Bulk modulus and shear modulus computed for crystals of space group C2 that contain germanium

For 18 crystals of space group C2 that contain germanium, bulk modulus and shear modulus were computed at the PET-OMAD-S level with UPET, as listed below.

```
crystal        bulk modulus (GPa)  shear modulus (GPa)
K4Na4Si3GeAs8                  23                 8.95
TiTaSi2Ge2                    149               107.18
Mg2Ge2SbAs2P                   53                21.94
HfTiSi2Ge2                    125                87.35
Ge4Sn5PbC2                     63                25.71
ZrHfTi2Si4Ge4                 123                85.85
Si3Ge3N8                      221               119.02
Si5Ge6Pb                       68                36.00
Zn2Cu4SiGeS8                   85                34.92
Si2GeSn3N8                    146                67.04
Hf2SiGe3                      122                82.90
TiVSi3Ge                      148               110.70
ZrTiSi2Ge2                    120                83.35
TiTaSi3Ge                     153               112.12
TiNbSi2Ge2                    141               104.69
Ge3Sn3N8                       80                50.04
NaLiGe2                        32                12.13
TiNbSi3Ge                     146               109.09
```

The shear modulus and the bulk modulus tend to increase together across the table. The trend breaks for ZrHfTi2Si4Ge4 and Si2GeSn3N8. Although the shear modulus of ZrHfTi2Si4Ge4 is higher, at 85.85 GPa against 67.04 GPa, its bulk modulus of 123 GPa is lower than the 146 GPa of Si2GeSn3N8. The bulk modulus is highest for Si3Ge3N8 at 221 GPa and lowest for K4Na4Si3GeAs8 at 23 GPa.